The following table summarises the energy above the bulk and band gap of 9 sheets that contain arsenic, each calculated with PBE+D3(BJ) as implemented in VASP.

```
crystal              form  energy above the bulk (J/m²)  band gap (eV)
AlCuAsI      single layer                          0.60           0.00
LuVAs2Cl2    single layer                          0.33           0.49
TaMoAs2I2        2 layers                          0.93           0.00
Ge2AsP           2 layers                          0.52           0.81
AsPS3            4 layers                          0.37           1.72
VAsBr            2 layers                          0.69           0.00
Sb2As2Te5Se      2 layers                          0.48           0.39
SbAsTeSe2        2 layers                          0.46           0.42
TaAsBr           3 layers                          0.65           0.00
```

In most cases, a larger band gap goes together with a lower energy above the bulk. The trend does not hold for Ge2AsP and SbAsTeSe2. Although Ge2AsP has the larger band gap of the two (0.81 eV against 0.42 eV), its energy above the bulk is higher than that of SbAsTeSe2 (0.52 J/m² against 0.46 J/m²).